The table below lists the minimum direct gaps of 7 crystals of space group R3m, as calculated with PBE in VASP. It should be kept in mind that the mean atomic mass follows from the formula alone and is not a computed result.

```
crystal    mean atomic mass (u)  minimum direct gap (eV)
Zr2Fe2AsI                 82.66                    0.598
RbK3SeO4                  38.41                    1.677
Mg2Cd3S5                  54.61                    1.611
Ga7As2P5                  56.63                    0.994
LaScSb2O6                 52.34                    3.542
HfC                       95.25                    0.766
ScBiO3                    60.39                    3.430
```

The minimum direct gap ranges from 0.598 eV for Zr2Fe2AsI to 3.542 eV for LaScSb2O6. On the whole, crystals with a larger minimum direct gap have a lower mean atomic mass. The tendency does not hold in every case. Compare ScBiO3 and Mg2Cd3S5: the former has the larger minimum direct gap (3.430 eV against 1.611 eV), but its mean atomic mass is higher (60.39 u against 54.61 u).